Table of degree of spin polarisation near the Fermi level, net spin moment per atom and density of states near the Fermi level for crystals that contain iron

Below are the degree of spin polarisation near the Fermi level, net spin moment per atom and density of states near the Fermi level of 10 crystals that contain iron. None of these numbers are measured. They come from WC calculations done in FLEUR MaX-R8.1. Before these calculations, the structures had been relaxed with a different method, PBEsol. The mean atomic mass is listed for reference. It is fixed by the formula rather than computed.

| crystal | structure | degree of spin polarisation (%) | net moment per atom (μB) | mean atomic mass (u) | DOS within 0.2 eV of the Fermi level (states/eV per atom) |
|---|---|---|---|---|---|
| GdFe5 | P6/mmm | 0.63 | 2.61 | 72.7 | 0.939 |
| Fe7Ni | Cmmm | 20.49 | 1.94 | 56.2 | 1.011 |
| FeCo3 | R-3m | 43.67 | 1.77 | 58.2 | 1.140 |
| MnFeCo3Ni3 | R-3m | 9.72 | 1.35 | 58.0 | 1.196 |
| Ga2Fe4Co | R-3m | 16.88 | 1.22 | 60.3 | 0.788 |
| FeNi3 | C2/m | 71.34 | 1.11 | 58.0 | 1.168 |
| FeSb | NiAs type | 35.12 | 0.55 | 88.8 | 0.859 |
| Fe2O3 | R-3c | 99.69 | 0.40 | 31.9 | 0.763 |
| FeB2 | P6/mmm | 47.57 | 0.21 | 25.8 | 0.645 |
| Fe2MoB4 | Immm | 61.26 | 0.19 | 35.8 | 0.522 |

On the whole, the net spin moment per atom goes down as the degree of spin polarisation near the Fermi level goes up: where the degree of spin polarisation near the Fermi level is higher, the net spin moment per atom is usually smaller. The trend does not hold everywhere. Fe7Ni has a higher degree of spin polarisation near the Fermi level than MnFeCo3Ni3 (20.49 % vs. 9.72 %), and still its net spin moment per atom (1.94 μB) is larger than that of MnFeCo3Ni3 (1.35 μB). Looking at the degree of spin polarisation near the Fermi level, the range runs from 0.63 % for GdFe5 up to 99.69 % for Fe2O3.